Table of work function and density of states near the Fermi level for films with (010) faces

The table below covers 8 films with (010) faces. For each one it gives the work function and density of states near the Fermi level as I computed them with LDA in Quantum ESPRESSO. The structures were relaxed beforehand with PBEsol, not with the method used for these values.

| crystal | crystal structure | film | work function (eV) | DOS within 0.2 eV of the Fermi level (states/eV per atom) |
|---|---|---|---|---|
| ZrSi(010) | Cmcm | 9.9 Å | 3.48 | 0.9 |
| TaNb2CN2(010) | Imm2 | 8.8 Å | 3.58 | 0.4 |
| Mo2C(010) | Pbcn | 12.0 Å | 4.46 | 0.6 |
| AlBAsN(010) | Cm | 3.9 Å | 4.46 | 0.4 |
| FeNiPd(010) | Imm2 | 3.5 Å | 4.97 | 1.4 |
| TaW2Mo(010) | Cmm2 | 9.0 Å | 4.98 | 0.7 |
| NiPtSi2(010) | – | 12 Å, Pt at the surface | 5.00 | 0.5 |
| NbPt2(010) | Immm | 9.9 Å | 5.02 | 0.8 |

The work function tells you little about the density of states near the Fermi level in this table. I don't see a consistent pattern.